This table gives minimum optical phonon frequency and lattice parameter c for 7 crystals of space group R-3 that contain oxygen. None of these values are measured. They come from LDA calculations carried out in the unnamed code.

| crystal | min. optical phonon at Γ (cm⁻¹) | c (Å) |
|---|---|---|
| TeSO6 | 252.5 | 12.158 |
| TeSeO6 | 216.0 | 12.593 |
| WTeO6 | 180.5 | 13.062 |
| ScAlO3 | 240.7 | 13.539 |
| TiZnO3 | 143.9 | 13.642 |
| ScInO3 | 143.9 | 14.193 |
| CdTiO3 | 117.0 | 14.609 |

Crystals with a higher minimum optical phonon frequency mostly have a smaller lattice parameter c, though this is a tendency and not a strict rule. ScAlO3 and TeSeO6 go against this trend. ScAlO3 has the higher minimum optical phonon frequency of the two (240.7 cm⁻¹ against 216.0 cm⁻¹), yet its lattice parameter c (13.539 Å) is larger than that of TeSeO6 (12.593 Å).